Calculated band gaps for 11 crystals that contain cadmium. Method HSE06, program unnamed. Structures relaxed beforehand with PBEsol. Mean atomic mass is not a calculated result. It follows from the formula.

| crystal | structure | band gap (eV) | mean atomic mass (u) |
|---|---|---|---|
| Zn2CdHgTe2Se2 | Pm | 1.10 | 107.11 |
| MgCdTe2 | I-42d | 2.48 | 97.98 |
| Cd2Cu4Sn2Te7S | Cm | 0.42 | 102.61 |
| CdCo6Cu2Si3 | Cmmm | 0.00 | 56.45 |
| Cd2Sn2TeS3 | P3m1 | 0.00 | 85.75 |
| Cd5Te2Se2S | R3m | 0.89 | 100.73 |
| CdTe | NiAs type | 0.00 | 120.00 |
| Cd2Co3Ni3N2 | P4mm | 0.00 | 60.57 |
| CdPb3Te2Se2 | R3m | 0.94 | 143.39 |
| Cd3Hg3Te4Se2 | P3m1 | 0.39 | 133.95 |
| CdPbTe2 | P4/mmm | 0.00 | 143.70 |

Mean atomic mass and band gap show no consistent trend here.